### Crystals that contain silicon: calculated minimum direct gaps

We computed the minimum direct gaps of 11 crystals that contain silicon with HSE06 in VASP. The values are listed below. Before these calculations, the structures were relaxed with a different method, r2SCAN. The mean atomic mass is given for reference. It depends only on the formula and was not computed.

| crystal | structure | mean atomic mass (u) | minimum direct gap (eV) |
|---|---|---|---|
| Sr3SiO | Pm-3m | 61 | 0.31 |
| Si5Ge5Sn2 | P3m1 | 62 | 0.47 |
| Si7GeSn2 | Imm2 | 51 | 0.52 |
| Si3Sn | Pmn2_1 | 51 | 0.82 |
| HfSiC2 | Pmc2_1 | 58 | 1.15 |
| TiSiC2 | Pmc2_1 | 25 | 1.49 |
| ZrSi4C5 | P3m1 | 26 | 1.72 |
| Si2SnPbO8 | Cmmm | 43 | 2.73 |
| Si3Sn3N8 | P-6 | 39 | 2.82 |
| TiSiO4 | P2 | 23 | 5.30 |
| MgZnSi2O6 | C2/c | 24 | 6.18 |

Among the crystals in the table, MgZnSi2O6 has the largest minimum direct gap (6.18 eV) and Sr3SiO has the smallest minimum direct gap (0.31 eV). In most cases, a higher mean atomic mass goes together with a smaller minimum direct gap. The trend does not hold for Si2SnPbO8 and TiSiC2. Although Si2SnPbO8 has the higher mean atomic mass of the two (43 u against 25 u), its minimum direct gap is larger than that of TiSiC2 (2.73 eV against 1.49 eV). The 4 crystals that contain oxygen have a mean minimum direct gap of 3.63 eV, compared with 1.28 eV for the remaining crystals.